## The band gap and ionisation energy of films with (110) faces

We calculated the band gap and ionisation energy of 9 films with (110) faces using revTPSS as implemented in VASP 6.6.1. The table below collects the values. All crystal structures had been relaxed beforehand using PBE.

| crystal | crystal structure | film | band gap (eV) | ionisation energy (eV) |
|---|---|---|---|---|
| HfC(110) | zinc blende | 3.6 Å | 0.731 | 3.711 |
| TiPtSi(110) | half-Heusler | 10.4 Å | 0.176 | 4.161 |
| PbSe(110) | rock salt | 11.0 Å | 0.198 | 4.494 |
| InN(110) | zinc blende | 5.4 Å | 0.668 | 5.157 |
| InP(110) | zinc blende | 6.3 Å | 0.675 | 5.205 |
| AlAs(110) | zinc blende | 22.3 Å | 1.011 | 5.415 |
| MgSnP2(110) | I-42d | 8.4 Å | 1.192 | 5.492 |
| BN(110) | zinc blende | 7.7 Å | 2.506 | 6.579 |
| BaSrCl2F2(110) | Imma | 6.5 Å | 5.378 | 6.581 |

At one end of the range was BaSrCl2F2(110), with an ionisation energy of 6.581 eV. At the other was HfC(110), with 3.711 eV. Where the band gap was larger, the ionisation energy was usually higher too. A counterexample came from HfC(110) and PbSe(110): with 0.731 eV the band gap of HfC(110) was larger than the 0.198 eV of PbSe(110), but its ionisation energy of 3.711 eV was lower than 4.494 eV.